# Volume per atom and density across crystals of space group P2_1/m

The table lists the volume per atom and density of 9 crystals of space group P2_1/m, calculated with MACE-MPA-0 in MACE 0.3.16.

| crystal | volume per atom (Å³) | density (g/cm³) |
|---|---|---|
| Ni2Pt | 12.720 | 13.6 |
| Cu2Pt | 13.371 | 13.3 |
| NiPdSi2 | 13.390 | 6.9 |
| Mo2SbS2 | 19.252 | 6.5 |
| TaVO5 | 13.383 | 5.5 |
| NaLiSb2Se4 | 25.654 | 4.8 |
| TiMoS3 | 16.977 | 4.7 |
| KLaSiS4 | 26.788 | 3.0 |
| Na2ScPCO7 | 13.689 | 2.5 |

A larger volume per atom is, for the most part, accompanied by a lower density. NaLiSb2Se4 and Na2ScPCO7 run against this tendency. The volume per atom of NaLiSb2Se4 is larger (25.654 Å³ against 13.689 Å³), yet its density is higher (4.8 g/cm³ against 2.5 g/cm³).

That NaLiSb2Se4 is denser than Na2ScPCO7 while having the larger volume per atom is explained by atomic mass alone. Its atoms average 73.67 u, whereas those of Na2ScPCO7 average 20.49 u. Cu2Pt and TaVO5 have nearly the same volume per atom (13.371 Å³ and 13.383 Å³) but clearly different values of density (13.3 g/cm³ and 5.5 g/cm³). Of all entries, the volume per atom is largest for KLaSiS4, at 26.788 Å³, and smallest for Ni2Pt, at 12.720 Å³.